## Values of gap between filled and empty levels and maximum atomic spin moment for point defects in crystals that contain selenium

For each of 11 point defects in crystals that contain selenium, the table gives the gap between filled and empty levels and maximum atomic spin moment as calculated with r2SCAN in VASP. Structures: relaxed with PBE prior to these calculations.

```
crystal   crystal structure                                                              defect  gap between filled and empty levels (eV)  max. spin moment of an atom (μB)
SnSeS                     –                                                     14.3% As, sheet                                     0.000                               0.2
ZnSe               wurtzite                                          Sb-doped, cell of 36 atoms                                     0.000                               0.2
GaAgSe2               I-42d                                          As-doped, cell of 32 atoms                                     0.142                               0.2
Cd4SeS3               P-43m                                          Sb-doped, cell of 32 atoms                                     0.000                               0.2
LiInSe2              Pna2_1                                        In vacancy, cell of 31 atoms                                     0.237                               0.3
ZnAl2Se4               Ama2                                                            12.5% As                                     0.398                               0.4
Cd2SeSO8                 Pm                                          Ag-doped, cell of 24 atoms                                     0.025                               0.5
Na2ZnSe2               Ibam                                                             12.5% N                                     1.042                               0.6
MgH2SeO5               C2/c                                 Mg-on-Se antisite, cell of 36 atoms                                     1.542                               0.8
Zn2SeS                 P3m1  Fe-doped, +3% biaxial strain in the (0001) plane, cell of 36 atoms                                     0.000                               3.5
Sc2MnSe4             spinel                                        Mn vacancy, cell of 27 atoms                                     0.000                               4.3
```

No clear relation between gap between filled and empty levels and maximum atomic spin moment appears in this table.